Values for band gap, ionisation energy, mean nearest-neighbour distance and surface energy of 11 films with (110) faces come from PBE+D3(BJ) calculations run in CP2K.

\begin{tabular}{lrrrrrr}
\hline
crystal & crystal structure & film & band gap (eV) & ionisation energy (eV) & mean nearest-neighbour distance (Å) & surface energy (J/m²) \\
\hline
RbKIBr(110) & P4/mmm & 3.5 Å & 4.03 & 5.6 & 3.47 & 0.2 \\
Hg2TeSe(110) & Pmc2\_1 & 3.9 Å & 0.98 & 5.2 & 2.68 & 0.2 \\
CuI(110) & zinc blende & 6.3 Å & 0.87 & 4.9 & 2.57 & 0.2 \\
ZnCdTe2(110) & I-42d & 4.5 Å & 2.30 & 5.4 & 2.66 & 0.3 \\
KF(110) & rock salt & 7.5 Å & 4.62 & 5.6 & 2.57 & 0.6 \\
LiCl(110) & rock salt & 5.4 Å & 4.53 & 6.3 & 2.48 & 0.6 \\
InAs(110) & zinc blende & 12.9 Å & 0.53 & 4.8 & 2.65 & 0.6 \\
InP(110) & zinc blende & 6.3 Å & 0.72 & 5.3 & 2.55 & 0.8 \\
AlAs(110) & zinc blende & 16.2 Å & 1.04 & 5.2 & 2.45 & 1.0 \\
In2Si2O7(110) & C2/m & 5.1 Å & 1.87 & 7.4 & 1.73 & 1.1 \\
SiO2(110) & rutile & 14.8 Å & 3.75 & 8.0 & 1.75 & 1.7 \\
\hline
\end{tabular}

The ionisation energy and the band gap tend to move together: higher ionisation energy, larger band gap. Compare SiO2(110) and KF(110): the ionisation energy of SiO2(110) is higher (8.0 eV against 5.6 eV), while its band gap is smaller (3.75 eV against 4.62 eV).

In2Si2O7(110) is likewise an exception. Compared with RbKIBr(110), it has the higher ionisation energy (7.4 eV against 5.6 eV), while its band gap (1.87 eV) is smaller than that of RbKIBr(110) (4.03 eV). The 3 crystals that contain indium have a mean band gap of 1.04 eV, the others 2.77 eV. KF(110) tops the table in band gap with 4.62 eV, while InAs(110) sits at the bottom with 0.53 eV.